**Films with (001) faces: electron affinity and band gap**

Calculations with PBEsol in SIESTA provided the electron affinity and band gap of the 6 films with (001) faces in the table. Prior to these calculations, the crystal structures were relaxed with r2SCAN.

```json
[
  {"crystal": "MgZnO2(001)", "crystal structure": "I4_1/amd", "film": "8.5 Å", "electron affinity (eV)": 2.80, "band gap (eV)": 1.6},
  {"crystal": "Cu2S(001)", "crystal structure": "P4_32_12", "film": "10.4 Å", "electron affinity (eV)": 3.50, "band gap (eV)": 1.1},
  {"crystal": "YWN3(001)", "crystal structure": "C2/c", "film": "11.6 Å", "electron affinity (eV)": 3.80, "band gap (eV)": 1.6},
  {"crystal": "TiO2(001)", "crystal structure": "I4_1/amd", "film": "4.8 Å", "electron affinity (eV)": 4.08, "band gap (eV)": 1.8},
  {"crystal": "AgReO4(001)", "crystal structure": "I4_1/a", "film": "11.3 Å", "electron affinity (eV)": 5.08, "band gap (eV)": 2.0},
  {"crystal": "Ta2O5(001)", "crystal structure": "C2/c", "film": "13.4 Å", "electron affinity (eV)": 5.34, "band gap (eV)": 2.8}
]
```

The band gap tends to increase with the electron affinity: crystals whose electron affinity is larger mostly have a larger band gap. Compared with MgZnO2(001), Cu2S(001) has a larger electron affinity (3.50 eV against 2.80 eV) and nevertheless a smaller band gap (1.1 eV against 1.6 eV). Ta2O5(001) has the largest band gap of all entries, 2.8 eV, while Cu2S(001) has the smallest band gap, 1.1 eV.